**Single layers: effective electron mass, band gap and effective hole mass**

All values in the table below are results of calculations with PBE+D3 in CP2K. They give the effective electron mass, band gap and effective hole mass of 7 single layers.

| crystal | electron mass (mₑ) | band gap (eV) | hole mass (mₑ) |
|---|---|---|---|
| SiPH6F | 0.458 | 5.18 | 3.5 |
| GePH6F | 0.598 | 4.73 | 3.5 |
| PbO | 0.373 | 2.55 | 1.3 |
| ZnSn3O4 | 0.664 | 2.54 | 4.0 |
| Cd2SbPS6 | 0.225 | 1.36 | 0.6 |
| SnSe2 | 0.328 | 0.75 | 0.4 |
| GaInTeSe | 0.157 | 0.48 | 0.2 |

Crystals with a larger effective hole mass tend to have a larger effective electron mass as well. An exception is Cd2SbPS6 compared with SnSe2. Although Cd2SbPS6 has the larger effective hole mass, 0.6 mₑ against 0.4 mₑ, its effective electron mass of 0.225 mₑ is smaller than the 0.328 mₑ of SnSe2. Of all crystals listed, ZnSn3O4 has the largest effective hole mass (4.0 mₑ) and GaInTeSe the smallest (0.2 mₑ).